We calculated the density of states near the Fermi level, defect formation energy and maximum shift of a host atom of 17 point defects in crystals that contain germanium with PBEsol in VASP 6.6.1. The table reports the results.

| crystal | crystal structure | defect | DOS within 0.4 eV of the Fermi level (states/eV per atom) | defect formation energy (eV) | max. shift of a host atom (Å) |
|---|---|---|---|---|---|
| Si5GeC4 | Cm | Si vacancy (site 4 of 5), cell of 29 atoms | 0.1 | 4.51 | 0.88 |
| Si4GeC | Imm2 | Si vacancy (site 1 of 4), cell of 29 atoms | 0.1 | 0.84 | 0.55 |
| Si6GeC5 | Cm | Si-on-C antisite (site 4 of 5), cell of 24 atoms | 0.1 | 3.53 | 0.25 |
| W3MoSi7Ge | Cm | W vacancy (site 1 of 3), cell of 35 atoms | 0.2 | 2.96 | 0.13 |
| Si2GeC | Pm | C vacancy (next to 3 Ge and 1 Si), cell of 31 atoms | 0.2 | -0.14 | 1.53 |
| Si7Ge | R3 | Si vacancy (site 1 of 3), cell of 31 atoms | 0.2 | 1.47 | 1.21 |
| Si4Ge3Sn | P3m1 | Si vacancy (next to 1 Ge and 3 Si), cell of 31 atoms | 0.2 | 0.62 | 2.08 |
| Si3Ge3SnC | Pmm2 | Sn-on-Si antisite (next to 2 C), cell of 32 atoms | 0.2 | 0.18 | 0.28 |
| Li2CdGe2Sn | R3m | Cd vacancy, cell of 23 atoms | 0.2 | 1.56 | 0.29 |
| Pt4Si3Ge | Pmn2_1 | Pt vacancy (site 3 of 3), cell of 31 atoms | 0.3 | 1.64 | 0.22 |
| GeSn | P3m1 | Sn vacancy (site 1 of 3), cell of 23 atoms | 0.3 | 2.46 | 0.54 |
| NaLiAu2Ge2 | Imm2 | Na vacancy, cell of 23 atoms | 0.3 | 1.68 | 0.10 |
| W4Si5Ge3 | Pm | Si vacancy (site 5 of 5), cell of 23 atoms | 0.4 | 2.45 | 0.18 |
| Zr4GeSb7 | Pm | Sb vacancy (site 2 of 7), cell of 23 atoms | 0.4 | 2.67 | 0.11 |
| Hf2Ge | I4/mcm | Hf vacancy, cell of 23 atoms | 0.7 | 4.23 | 0.18 |
| La2ZnPtGe2 | P-6m2 | Ge vacancy (next to 3 Pt), cell of 23 atoms | 0.7 | 2.58 | 0.06 |
| Ti2Ag2SiGe | Pmn2_1 | Ti-on-Ag antisite (next to 2 Ag, 3 Ge, 1 Si and 6 Ti), cell of 24 atoms | 0.7 | -1.12 | 0.08 |

- The maximum shift of a host atom is largest for the Si vacancy in Si4Ge3Sn (2.08 Å). It is smallest for the Ge vacancy in La2ZnPtGe2 (0.06 Å).
- The density of states near the Fermi level and the maximum shift of a host atom broadly run in opposite directions.
- The C vacancy in Si2GeC and the Si-on-C antisite in Si6GeC5 form an exception. The density of states near the Fermi level of the C vacancy in Si2GeC (0.2 states/eV per atom) is higher than that of the Si-on-C antisite in Si6GeC5 (0.1 states/eV per atom). Even so, the maximum shift of a host atom of the C vacancy in Si2GeC (1.53 Å) is larger than that of the Si-on-C antisite in Si6GeC5 (0.25 Å).

All defects considered here carry no charge. Their energies are given for exchange of atoms with the pure elements.